**On the maximum gap near the Fermi level and maximum atomic spin moment of copper-doped crystals**

Calculations with the unnamed plane-wave code at the PBEsol level furnish the maximum gap near the Fermi level and maximum atomic spin moment of the 14 copper-doped crystals collected in the following table.

| crystal | crystal structure | defect | max. gap near the Fermi level (eV) | max. spin moment of an atom (μB) |
|---|---|---|---|---|
| Mg2AlAgS4 | I-42m | Cu-doped, cell of 40 atoms | 2.1 | 0.285 |
| MgI2 | – | Cu-doped, sheet, cell of 36 atoms | 2.9 | 0.348 |
| MgS | P6_3mc | Cu-doped, cell of 32 atoms | 2.6 | 0.385 |
| MgZn2O3 | Cm | Cu-doped, cell of 36 atoms | 0.7 | 0.569 |
| MgTiGeO5 | Amm2 | Cu-doped, cell of 48 atoms | 1.2 | 0.572 |
| Mg3ZnO4 | Pm-3m | Cu-doped, cell of 32 atoms | 1.5 | 0.605 |
| ZnAl2O4 | spinel | Cu-doped, cell of 56 atoms | 3.1 | 0.621 |
| MgSnO3 | R-3 | Cu-doped, cell of 40 atoms | 1.0 | 0.628 |
| MgWO4 | P2/c | Cu-doped, cell of 24 atoms | 1.9 | 0.630 |
| GaN | wurtzite | Cu-doped, cell of 36 atoms | 1.3 | 0.655 |
| Ge3N4 | P6_3/m | Cu-doped, cell of 42 atoms | 1.5 | 0.784 |
| In2O3 | R-3c | Cu-doped, cell of 30 atoms | 0.6 | 0.898 |
| Ta2NiO6 | P4_2/mnm | Cu-doped, cell of 36 atoms | 0.4 | 1.565 |
| MnNiF4 | Cmmm | Cu-doped, cell of 24 atoms | 0.6 | 3.965 |

No crystal in the table exceeds Cu-doped MnNiF4 in maximum atomic spin moment (3.965 μB), and none falls below Cu-doped Mg2AlAgS4 (0.285 μB). There is a general tendency for the maximum gap near the Fermi level to be smaller in those crystals whose maximum atomic spin moment is larger.

Compare Cu-doped MgWO4 with Cu-doped MgZn2O3: the maximum atomic spin moment is larger for Cu-doped MgWO4 (0.630 μB, against 0.569 μB), whereas the maximum gap near the Fermi level is larger (1.9 eV, against 0.7 eV). The tendency is also broken by Cu-doped ZnAl2O4 and Cu-doped Mg2AlAgS4. Of the two, Cu-doped ZnAl2O4 has the larger maximum atomic spin moment, 0.621 μB as against 0.285 μB, while its maximum gap near the Fermi level (3.1 eV) is nonetheless larger than that of Cu-doped Mg2AlAgS4 (2.1 eV). Averaged over the 8 crystals that contain magnesium, the maximum atomic spin moment is 0.503 μB, compared with 1.415 μB for the others.